Table of maximum zone-centre phonon frequency without LO shift and mean nearest-neighbour distance for a set of crystals that contain aluminium

For this screening we calculated the maximum zone-centre phonon frequency without LO shift and mean nearest-neighbour distance of 13 crystals that contain aluminium using PBEsol as implemented in VASP, and the results are collected in the table.

| crystal | structure | max. phonon at Γ, no LO shift (cm⁻¹) | mean nearest-neighbour distance (Å) |
|---|---|---|---|
| YAlInN3 | P2_1 | 698.31 | 2.00 |
| AlN | rock salt | 466.31 | 2.02 |
| Sc5AlN6 | Cm | 692.40 | 2.07 |
| Sc2AlIn3N6 | C2/m | 605.68 | 2.18 |
| Al3BAs2P2 | Pm | 649.80 | 2.22 |
| AlPbS2F | P4/mmm | 463.07 | 2.32 |
| AlP | Pa-3 | 424.86 | 2.33 |
| Al2GaP3 | Imm2 | 439.95 | 2.36 |
| Al4GaSb2P3 | R3m | 437.53 | 2.44 |
| Al2GaIn3As3P3 | Cm | 411.89 | 2.47 |
| Al3Ni2Rh | C2/m | 386.12 | 2.49 |
| AlCu | P2/m | 326.17 | 2.54 |
| AlIn3Sb4 | P-4m2 | 301.84 | 2.77 |

YAlInN3 stands out with the highest maximum zone-centre phonon frequency without LO shift in the table (698.31 cm⁻¹), and AlIn3Sb4 has the lowest maximum zone-centre phonon frequency without LO shift (301.84 cm⁻¹). Sorting the table by mean nearest-neighbour distance shows that the maximum zone-centre phonon frequency without LO shift mostly goes the other way, so a larger mean nearest-neighbour distance tends to go with a lower maximum zone-centre phonon frequency without LO shift. Not every crystal fits, though. Al3BAs2P2 has a mean nearest-neighbour distance of 2.22 Å against 2.02 Å for AlN, but its maximum zone-centre phonon frequency without LO shift, at 649.80 cm⁻¹, is higher than the 466.31 cm⁻¹ of AlN. A nearly equal mean nearest-neighbour distance, 2.00 Å for YAlInN3 and 2.02 Å for AlN, does not mean a similar maximum zone-centre phonon frequency without LO shift: here it is 698.31 cm⁻¹ against 466.31 cm⁻¹. Of all the crystals, 4 contain nitrogen. Their mean maximum zone-centre phonon frequency without LO shift is 615.67 cm⁻¹, against 426.80 cm⁻¹ for the remaining ones.